The following table gives the basal-plane product of resistivity and mean free path, c-axis Drude plasma energy, density of states near the Fermi level and volume per atom of 12 crystals that contain titanium. The values are results of r2SCAN calculations carried out in the unnamed plane-wave code.

<table>
<tr><th>crystal</th><th>structure</th><th>basal-plane product of resistivity and mean free path (×10⁻¹⁶ Ω m²)</th><th>c-axis Drude plasma energy (eV)</th><th>DOS within 0.2 eV of the Fermi level (states/eV per atom)</th><th>volume per atom (Å³)</th></tr>
<tr><td>TiRuCN</td><td>P3m1</td><td>9.363</td><td>1.271</td><td>0.45</td><td>10.096</td></tr>
<tr><td>TiAl2Cu</td><td>P-6m2</td><td>11.306</td><td>1.780</td><td>0.42</td><td>14.818</td></tr>
<tr><td>Ti3Zn2W</td><td>P4/mmm</td><td>10.704</td><td>2.036</td><td>0.75</td><td>15.637</td></tr>
<tr><td>TiCuS2</td><td>P-3m1</td><td>9.194</td><td>2.077</td><td>0.63</td><td>15.203</td></tr>
<tr><td>TiH2</td><td>rutile</td><td>30.940</td><td>2.171</td><td>0.30</td><td>8.159</td></tr>
<tr><td>Ti3Pd2</td><td>I4/mmm</td><td>9.537</td><td>2.735</td><td>1.08</td><td>16.051</td></tr>
<tr><td>TiAl2Pt</td><td>P4/mmm</td><td>20.786</td><td>4.312</td><td>0.34</td><td>15.218</td></tr>
<tr><td>TiAl2Ni</td><td>P4/mmm</td><td>13.154</td><td>4.605</td><td>0.46</td><td>13.833</td></tr>
<tr><td>TiAg3</td><td>P4/mmm</td><td>8.240</td><td>4.613</td><td>0.75</td><td>17.095</td></tr>
<tr><td>Ti3CN2</td><td>I4/mmm</td><td>7.310</td><td>4.879</td><td>0.34</td><td>9.683</td></tr>
<tr><td>Ti2NbC2N</td><td>I4mm</td><td>8.461</td><td>5.210</td><td>0.34</td><td>10.345</td></tr>
<tr><td>TiGa3</td><td>P4/mmm</td><td>9.675</td><td>5.211</td><td>0.60</td><td>16.654</td></tr>
</table>

TiAg3 shows the largest volume per atom in the table (17.095 Å³), TiH2 the smallest (8.159 Å³). Sorting the table by volume per atom shows the density of states near the Fermi level increasing for the most part. A departure from this is found for TiAl2Pt and TiRuCN. Although the volume per atom of TiAl2Pt is larger (15.218 Å³ versus 10.096 Å³), its density of states near the Fermi level is lower (0.34 states/eV per atom versus 0.45 states/eV per atom). For the 3 crystals that contain carbon, the mean volume per atom comes to 10.041 Å³. The remaining crystals average 14.741 Å³.